Mean nearest-neighbour distance, formation energy and Fermi velocity across crystals of space group I4/mmm

We report mean nearest-neighbour distance, formation energy and Fermi velocity of 10 crystals of space group I4/mmm, all computed with r2SCAN using GPAW.

```json
[
  {"crystal": "SiGe2", "mean nearest-neighbour distance (Å)": 2.688, "formation energy (eV/atom)": 0.616, "mean Fermi velocity (×10⁵ m/s)": 11.67},
  {"crystal": "Cu3Pb", "mean nearest-neighbour distance (Å)": 2.758, "formation energy (eV/atom)": 0.242, "mean Fermi velocity (×10⁵ m/s)": 9.26},
  {"crystal": "HgBi3", "mean nearest-neighbour distance (Å)": 3.392, "formation energy (eV/atom)": 0.193, "mean Fermi velocity (×10⁵ m/s)": 10.71},
  {"crystal": "PtGe2", "mean nearest-neighbour distance (Å)": 2.567, "formation energy (eV/atom)": 0.127, "mean Fermi velocity (×10⁵ m/s)": 7.07},
  {"crystal": "AgTe2Se", "mean nearest-neighbour distance (Å)": 2.901, "formation energy (eV/atom)": -0.011, "mean Fermi velocity (×10⁵ m/s)": 8.13},
  {"crystal": "TaGe2", "mean nearest-neighbour distance (Å)": 2.763, "formation energy (eV/atom)": -0.157, "mean Fermi velocity (×10⁵ m/s)": 8.42},
  {"crystal": "MnSi2", "mean nearest-neighbour distance (Å)": 2.408, "formation energy (eV/atom)": -0.188, "mean Fermi velocity (×10⁵ m/s)": 4.89},
  {"crystal": "CaGe2", "mean nearest-neighbour distance (Å)": 2.529, "formation energy (eV/atom)": -0.192, "mean Fermi velocity (×10⁵ m/s)": 5.95},
  {"crystal": "NbGe2", "mean nearest-neighbour distance (Å)": 2.767, "formation energy (eV/atom)": -0.259, "mean Fermi velocity (×10⁵ m/s)": 7.47},
  {"crystal": "HfF2", "mean nearest-neighbour distance (Å)": 2.304, "formation energy (eV/atom)": -2.387, "mean Fermi velocity (×10⁵ m/s)": 3.69}
]
```

Crystals with a larger mean nearest-neighbour distance mostly have a higher Fermi velocity as well. The trend does not hold for AgTe2Se and SiGe2: with a larger mean nearest-neighbour distance (2.901 Å against 2.688 Å), AgTe2Se has a lower Fermi velocity (8.13 ×10⁵ m/s against 11.67 ×10⁵ m/s). The mean nearest-neighbour distance is largest for HgBi3, at 3.392 Å, and smallest for HfF2, at 2.304 Å.